Calculated outward shift of the neighbours and maximum gap near the Fermi level of point defects in crystals that contain silicon

The outward shift of the neighbours and maximum gap near the Fermi level of 15 point defects in crystals that contain silicon were obtained from PBEsol calculations performed with VASP 6.6.1 and are collected in the table.

| crystal | crystal structure | defect | mean outward shift of neighbours (Å) | max. gap near the Fermi level (eV) |
|---|---|---|---|---|
| Si5SnC6 | P3m1 | Si vacancy (site 1 of 5), cell of 47 atoms | 0.2 | 0.639 |
| SiC | zinc blende | Si-on-C antisite, cell of 54 atoms | 0.2 | 0.507 |
| Si2GeN4 | Pm | Si vacancy (site 4 of 4), cell of 27 atoms | 0.2 | 2.623 |
| LiGaSiO4 | C2/m | Li vacancy, cell of 27 atoms | 0.1 | 3.528 |
| Si3Ge3N8 | R3 | Ge vacancy, cell of 27 atoms | 0.0 | 2.372 |
| Si3SnO8 | Cmmm | O vacancy (next to 3 Si), cell of 23 atoms | 0.0 | 2.207 |
| Al2SiO5 | P-1 | O vacancy (site 5 of 10), cell of 31 atoms | 0.0 | 3.393 |
| Mg2SiO4 | Pbam | O vacancy (3-fold site), cell of 27 atoms | 0.0 | 2.217 |
| ZnSiN2 | R3m | N vacancy (next to 3 Si and 1 Zn), −1.2% biaxial strain in the (0001) plane, cell of 27 atoms | -0.1 | 0.502 |
| SiGeO4 | Cmmm | Si-on-Ge antisite, −2.25% biaxial strain in the (001) plane, cell of 24 atoms | -0.1 | 3.405 |
| HfTi3Ni4Si4 | P-43m | Ti vacancy, cell of 23 atoms | -0.1 | 0.312 |
| Hf2SiSnO8 | Imm2 | O vacancy (site 4 of 4), cell of 23 atoms | -0.1 | 2.067 |
| ScInSi2O7 | C2 | O vacancy (site 4 of 4), cell of 32 atoms | -0.2 | 2.520 |
| ZnSiO3 | Imm2 | O vacancy (site 1 of 4), cell of 29 atoms | -0.2 | 2.301 |
| CaSiO3 | P-1 | O vacancy (site 1 of 9), cell of 29 atoms | -0.3 | 4.279 |

Within this table, the maximum gap near the Fermi level shows no recognisable trend with the outward shift of the neighbours. The mean maximum gap near the Fermi level is 2.880 eV for the 9 crystals that contain oxygen and 1.159 eV for those that do not. The extremes of the maximum gap near the Fermi level are given by the O vacancy in CaSiO3 with 4.279 eV at the upper end and by the Ti vacancy in HfTi3Ni4Si4 with 0.312 eV at the lower end.